Density, mean nearest-neighbour distance and density of states near the Fermi level of crystals that contain titanium

Below are the density, mean nearest-neighbour distance and density of states near the Fermi level of 18 crystals that contain titanium. The calculations used PBEsol as implemented in the unnamed plane-wave code. The mean atomic mass is not a calculated result. It follows directly from the formula.

```
crystal     structure  density (g/cm³)  mean nearest-neighbour distance (Å)  DOS within 0.2 eV of the Fermi level (states/eV per atom)  mean atomic mass (u)
Ti2NbWSi4        Pmm2            6.766                                 2.61                                                        0.5                    61
Ti2AlW       P4_2/mmc            8.138                                 2.54                                                        1.4                    77
TiNbRu2        P4/mmm            9.645                                 2.65                                                        0.8                    86
TiCuMo         P4/nmm            8.091                                 2.61                                                        0.5                    69
Ti2GeC       P6_3/mmc            5.760                                 2.26                                                        0.4                    45
TiAl3            Pmmm            3.352                                 2.71                                                        0.5                    32
TiAlCu2        P4/mmm            6.277                                 2.56                                                        0.6                    50
TiTa2CN2           Pm           11.212                                 2.08                                                        0.4                    75
Ti3V2WSi2          Pm            6.968                                 2.58                                                        1.1                    61
TiTa3C4          Cmmm           12.389                                 2.20                                                        0.3                    80
TiAl5Ir        P4/mmm            5.543                                 2.58                                                        0.4                    54
KTi2PC           P4mm            2.750                                 2.31                                                        0.3                    36
TiP         NiAs type            4.269                                 2.49                                                        0.7                    39
TiTlCuN2        P-4m2            7.102                                 2.17                                                        0.2                    69
TiW              Cmmm           12.304                                 2.71                                                        1.3                   116
HfTiN          Pmn2_1            9.803                                 2.12                                                        0.5                    80
ZrHf2TiSi4       Pmm2            7.585                                 2.65                                                        0.4                    76
TiVGe          P4/nmm            6.486                                 2.55                                                        0.5                    57
```

The density and the mean atomic mass tend to rise together: a higher density usually comes with a higher mean atomic mass. TiTa2CN2 and Ti2AlW go against this tendency. TiTa2CN2 has the higher density (11.212 g/cm³ against 8.138 g/cm³), yet its mean atomic mass is lower: 75 u against 77 u. Density is mean atomic mass over volume per atom. The atoms of Ti2AlW are heavier than those of TiTa2CN2, but the volume per atom of 15.638 Å³ against 11.103 Å³ is larger by more, so Ti2AlW is less dense.

Not all of these crystals are necessarily possible to make, and calculations of this kind cannot decide this. Some exist only on paper.